# Calculated formation energy, density and volume per atom of crystals of three elements

The following table contains calculated values of formation energy, density and volume per atom for 19 crystals of three elements. The calculations were carried out in UPET with PET-MAD-S 1.6. No calculation is needed for the mean atomic mass, since it follows from the formula of each crystal.

| crystal | structure | formation energy (eV/atom) | mean atomic mass (u) | density (g/cm³) | volume per atom (Å³) |
|---|---|---|---|---|---|
| ZrSiC2 | P-4m2 | −0.0473 | 35.8 | 4.51 | 13.2 |
| Mg8SiGe3 | Pm-3m | −0.3196 | 36.7 | 2.85 | 21.4 |
| Al5As3P2 | Imm2 | −0.6592 | 42.2 | 3.19 | 21.9 |
| TiNbN2 | C2/m | −1.5863 | 42.2 | 6.91 | 10.1 |
| LiLaSi3 | I4mm | −0.3404 | 46.0 | 4.18 | 18.3 |
| Mg6SbAs3 | Cm | −0.6810 | 49.2 | 3.62 | 22.6 |
| GaAlAs2 | R3m | −0.5297 | 61.6 | 4.48 | 22.9 |
| Al2RhRu | Heusler | −0.9876 | 64.5 | 8.07 | 13.3 |
| Si2Ge7Sn | R3m | 0.0465 | 68.3 | 4.83 | 23.5 |
| MgSiSb2 | Pna2_1 | −0.1030 | 74.0 | 4.06 | 30.3 |
| Nb4Ge3C | P-43m | 0.4916 | 75.2 | 5.83 | 21.4 |
| Ga5InAs6 | Cm | −0.4092 | 76.1 | 5.32 | 23.8 |
| KGaTe2 | I-42d | −0.8363 | 91.0 | 4.17 | 36.2 |
| HfTa3C4 | Pmmm | −0.8380 | 96.2 | 14.03 | 11.4 |
| CuAg2Sn | P2_1/m | 0.0684 | 99.5 | 9.54 | 17.3 |
| Hg2SeS | Cm | −0.2380 | 128.1 | 7.61 | 27.9 |
| Al2InBi3 | P3m1 | −0.0197 | 132.6 | 6.43 | 34.2 |
| Nb2PtW | Amm2 | −0.2117 | 141.2 | 13.94 | 16.8 |
| ZrHfRe4 | P6_3mc | −0.4246 | 169.1 | 16.28 | 17.2 |

In general, the mean atomic mass tends to be higher where the density is higher. This is a tendency, not a strict rule. The trend does not hold everywhere. Compared with KGaTe2, TiNbN2 has a higher density (6.91 g/cm³ against 4.17 g/cm³), but its mean atomic mass is lower (42.2 u against 91.0 u). Density is mean atomic mass divided by volume per atom. KGaTe2 has the heavier atoms, but its volume per atom of 36.2 Å³ exceeds the 10.1 Å³ of TiNbN2, and this makes KGaTe2 the less dense crystal. A second case of this kind is given by ZrSiC2 and Mg6SbAs3. The density is 4.51 g/cm³ for ZrSiC2 and 3.62 g/cm³ for Mg6SbAs3, so it is higher for ZrSiC2. The mean atomic mass, however, is 35.8 u for ZrSiC2 and 49.2 u for Mg6SbAs3, which means that it is lower for ZrSiC2. In Mg6SbAs3 the atoms are heavier than in ZrSiC2, yet the density is lower. This is because the volume per atom of Mg6SbAs3, 22.6 Å³, is greater than that of ZrSiC2, 13.2 Å³. For the 3 crystals that contain magnesium, the density averages 3.51 g/cm³. The remaining crystals average 7.46 g/cm³. The lowest density in this set, 2.85 g/cm³, belongs to Mg8SiGe3, and the highest density, 16.28 g/cm³, belongs to ZrHfRe4.